## Computed maximum gap near the Fermi level, maximum atomic spin moment and change in volume per atom for point defects in crystals that contain selenium

The table gives the maximum gap near the Fermi level, maximum atomic spin moment and change in volume per atom calculated for 7 point defects in crystals that contain selenium. The calculations were performed with the unnamed plane-wave code at the r2SCAN+rVV10 level.

\begin{tabular}{lrrrrr}
\hline
crystal & crystal structure & defect & max. gap near the Fermi level (eV) & max. spin moment of an atom (μB) & change in volume (\%) \\
\hline
Ag3SeNO3 & R3c & Bi-doped, cell of 32 atoms & 0.5 & 0.1 & 1.41 \\
WMo2Te4Se2 & P-6m2 & As-doped, cell of 36 atoms & 0.4 & 0.2 & -0.83 \\
HfSe2 & CdI2 type & 25\% Ru & 0.4 & 1.1 & -5.60 \\
GaSe & P-6m2 & Co-doped, cell of 32 atoms & 0.3 & 2.0 & -1.36 \\
InSe & P6\_3/mmc & 6.25\% Re & 0.4 & 2.4 & -3.74 \\
GeSe & Pnma & Fe-doped, cell of 32 atoms & 0.9 & 3.4 & 0.05 \\
MnGa2Se4 & I-4 & Al-doped, cell of 35 atoms & 1.5 & 4.3 & -0.58 \\
\hline
\end{tabular}

In most cases, the maximum gap near the Fermi level is larger where the change in volume per atom is larger. Contrary to this tendency, Bi-doped Ag3SeNO3 has a larger change in volume per atom than Al-doped MnGa2Se4 (1.41 % against -0.58 %), while its maximum gap near the Fermi level is smaller (0.5 eV against 1.5 eV). The maximum gap near the Fermi level ranges from 0.3 eV for Co-doped GaSe to 1.5 eV for Al-doped MnGa2Se4.